### Table of volume per atom, maximum zone-centre phonon frequency without LO shift, lattice parameter b and minimum optical phonon frequency for crystals of space group Pnnm that contain tellurium

The volume per atom, maximum zone-centre phonon frequency without LO shift, lattice parameter b and minimum optical phonon frequency in the following table are calculated values. They were obtained with PBEsol in VASP for 6 crystals of space group Pnnm that contain tellurium.

```
crystal  volume per atom (Å³)  max. phonon at Γ, no LO shift (cm⁻¹)   b (Å)  min. optical phonon at Γ (cm⁻¹)
CoTe2                  20.949                                 231.7  6.1921                             93.2
MoTe2                  23.103                                 233.5  6.7583                             98.7
RhTe2                  23.437                                 201.4  6.4021                             79.4
RuTe2                  22.496                                 243.0  6.3824                            101.6
IrTe2                  23.852                                 196.0  6.4030                             74.8
FeTe2                  20.371                                 277.6  6.1613                            114.3
```

Crystals with a larger volume per atom tend to have a larger lattice parameter b as well. RhTe2 and MoTe2 go against this tendency. The volume per atom is 23.437 Å³ for RhTe2 and 23.103 Å³ for MoTe2, so it is larger for RhTe2, but the lattice parameter b of RhTe2 is smaller: 6.4021 Å compared with 6.7583 Å. The series CoTe2 6.1921 Å, RhTe2 6.4021 Å, IrTe2 6.4030 Å replaces one element by the next one down its group, and each replacement raises the lattice parameter b.